For 11 crystals that contain sulfur we calculated the densities of states near the Fermi level with PBE, using CP2K, and the results are collected in the following table. The geometries were not relaxed in this step, but earlier with rVV10. The column with the mean atomic mass needs no calculation, since the formula fixes it.

| crystal | mean atomic mass (u) | DOS within 0.2 eV of the Fermi level (states/eV per atom) |
|---|---|---|
| Ti2CrSe2S4 (P3m1) | 48 | 0.70 |
| ZrWTe2S2 (P-6m2) | 99 | 0.49 |
| Ti2VSe2S4 (P3m1) | 48 | 0.31 |
| CrReS4 (P-6m2) | 61 | 0.63 |
| GeS (NiAs type) | 52 | 0.09 |
| Re2TeS3 (P3m1) | 99 | 0.75 |
| VSnS4 (C2/m) | 50 | 0.49 |
| Ti2NbSe2S4 (P3m1) | 53 | 0.38 |
| NbMoSe3S (P3m1) | 76 | 0.47 |
| HfWTe3S (P3m1) | 130 | 0.33 |
| Ti2MoSe2S4 (P3m1) | 53 | 0.33 |

We see no clear link between the mean atomic mass and the density of states near the Fermi level among these crystals.